### Computed bulk modulus, formation energy and density of selected crystals of three elements

Each row of the table is one of 13 crystals of three elements. The columns give the bulk modulus, formation energy and density. All entries were obtained with MACE-MPA-0 in MACE.

| crystal | bulk modulus (GPa) | formation energy (eV/atom) | density (g/cm³) |
|---|---|---|---|
| ZrNbO4 (Pmc2_1) | 141.26 | -2.992 | 5.9 |
| Si3CO8 (C2) | 33.08 | -2.431 | 2.5 |
| ZnTeO4 (Pnma) | 48.07 | -1.140 | 5.0 |
| Zr4Nb2N3 (C2/m) | 202.09 | -1.138 | 7.2 |
| Be3CuS4 (P-43m) | 75.87 | -0.784 | 2.9 |
| IrRuSi2 (Pmn2_1) | 228.91 | -0.678 | 10.4 |
| LiCu7O4 (C2/m) | 102.02 | -0.668 | 5.5 |
| Co3IrSi4 (Pm) | 175.04 | -0.562 | 8.1 |
| Li3TlTe3 (Pm-3m) | 29.39 | -0.551 | 4.5 |
| HfMo5N6 (P-31m) | 374.37 | -0.522 | 9.9 |
| Nb3W2Si3 (P6_3/mcm) | 230.12 | -0.434 | 9.7 |
| NbAl6Mo (Cmmm) | 152.09 | -0.364 | 4.8 |
| Ga3In2N5 (R3m) | 125.64 | -0.225 | 6.3 |

No crystal in the table exceeds the bulk modulus of HfMo5N6, which is 374.37 GPa. None falls below that of Li3TlTe3, which is 29.39 GPa. Where the density is higher, the bulk modulus is mostly higher too. Compare LiCu7O4 with NbAl6Mo. LiCu7O4 has the higher density of the two, 5.5 g/cm³ against 4.8 g/cm³. Its bulk modulus is still lower, 102.02 GPa against 152.09 GPa. This pair is an exception. Taken together, the 3 crystals that contain nitrogen average 234.03 GPa in bulk modulus. The remaining crystals average 121.58 GPa.